Crystals of space group Fm-3m: bulk modulus and Debye temperature

Data: bulk modulus and Debye temperature of 9 crystals of space group Fm-3m, each value calculated in LAMMPS 22 Jul 2025 with EAM.

```
crystal,bulk modulus (GPa),elastic Debye temperature (K)
Ni7Cu,175,458.3
Ni7Pd,176,419.5
TaMo3,257,395.2
TaFe3,219,355.8
Ta3Mo,204,288.6
Pd7W,167,240.8
Cu7Au,110,229.3
Ta3Fe,173,225.7
Cu6AuPd,113,225.3
```

The bulk modulus ranges from 110 GPa for Cu7Au to 257 GPa for TaMo3. A higher Debye temperature generally goes with a higher bulk modulus. An exception: Ni7Cu, with a higher Debye temperature than TaFe3 (458.3 K against 355.8 K), has a bulk modulus of 175 GPa, which is lower than the 219 GPa of TaFe3. Averaged over the 3 crystals that contain copper, the bulk modulus is 133 GPa. Averaged over the others, it is 199 GPa. For Cu7Au, the Debye temperature is 229.3 K and the bulk modulus is 110 GPa. For Ta3Fe, these are 225.7 K and 173 GPa. The Debye temperature is nearly the same, the bulk modulus clearly is not.